Tabulated mean nearest-neighbour distance, energy above the bulk and layer spacing of sheets that contain gallium

Calculations with PET-MAD-S 1.6+D3(BJ) in UPET 0.3.1 provided the mean nearest-neighbour distance, energy above the bulk and layer spacing of 14 sheets that contain gallium, which are listed in the table below.

<table>
<tr><th>crystal</th><th>form</th><th>mean nearest-neighbour distance (Å)</th><th>energy above the bulk (J/m²)</th><th>layer spacing (Å)</th></tr>
<tr><td>AlGaTe2</td><td>3 layers</td><td>2.57</td><td>0.262</td><td>8.496</td></tr>
<tr><td>GaTe</td><td>4 layers</td><td>2.54</td><td>0.276</td><td>8.453</td></tr>
<tr><td>GaIn5Se6</td><td>2 layers</td><td>2.60</td><td>0.298</td><td>8.339</td></tr>
<tr><td>Ga2In4Se5S</td><td>2 layers</td><td>2.52</td><td>0.305</td><td>8.216</td></tr>
<tr><td>Ga2TeSe</td><td>4 layers</td><td>2.50</td><td>0.292</td><td>8.193</td></tr>
<tr><td>GaInSe2</td><td>2 layers</td><td>2.56</td><td>0.296</td><td>8.193</td></tr>
<tr><td>Ga6TeSe3S2</td><td>2 layers</td><td>2.43</td><td>0.300</td><td>8.016</td></tr>
<tr><td>AlGa2In3Se3S3</td><td>2 layers</td><td>2.48</td><td>0.296</td><td>7.928</td></tr>
<tr><td>GaInS2</td><td>4 layers</td><td>2.43</td><td>0.327</td><td>7.923</td></tr>
<tr><td>Ga3Se2S</td><td>2 layers</td><td>2.40</td><td>0.311</td><td>7.914</td></tr>
<tr><td>GaTlS2</td><td>2 layers</td><td>2.47</td><td>0.353</td><td>7.896</td></tr>
<tr><td>GaS</td><td>4 layers</td><td>2.33</td><td>0.299</td><td>7.722</td></tr>
<tr><td>GaInO2</td><td>3 layers</td><td>2.02</td><td>0.623</td><td>6.473</td></tr>
<tr><td>Ga2Se5</td><td>2 layers</td><td>2.42</td><td>0.315</td><td>6.245</td></tr>
</table>

Of all entries, GaIn5Se6 shows the largest mean nearest-neighbour distance and GaInO2 the smallest, with values of 2.60 Å and 2.02 Å. The layer spacing and the mean nearest-neighbour distance tend to rise together: where the layer spacing is larger, the mean nearest-neighbour distance is mostly larger too. The trend does not hold for GaS and Ga2Se5. Although the layer spacing of GaS is larger, at 7.722 Å compared with 6.245 Å, its mean nearest-neighbour distance is smaller: 2.33 Å against 2.42 Å.